### Crystals of space group R-3: calculated net spin moments per atom

We calculated the net spin moments per atom of 15 crystals of space group R-3 with PBEsol, using VASP 6.6.1, and collect the results in the table below. The crystal structures used in these calculations had been relaxed beforehand with PBE. The mean atomic mass is determined by the composition and is therefore not an outcome of the calculations.

```
crystal    net moment per atom (μB)  mean atomic mass (u)
Cr2Te3                         1.21                  97.4
Cr2Se3                         1.20                  68.2
Sr2LaRuO6                      0.30                  51.1
CoSnO3                         0.60                  45.1
MnSnO3                         0.00                  44.3
Cr2S3                          1.20                  40.0
MnCoO3                         0.00                  32.4
MnNiO3                         0.20                  32.3
CrFeO3                         0.40                  31.2
TiCoO3                         0.60                  31.0
VMnO3                          0.80                  30.8
TiMnO3                         1.00                  30.2
TiVO3                          0.00                  29.4
MgFeO3                         0.40                  25.6
VMnB2O6                        0.60                  22.3
```

Although the mean atomic mass is almost identical for CoSnO3 (45.1 u) and MnSnO3 (44.3 u), the net spin moment per atom differs markedly, at 0.60 μB and 0.00 μB, respectively. Within this set, the mean atomic mass and the net spin moment per atom show no clear relation to each other.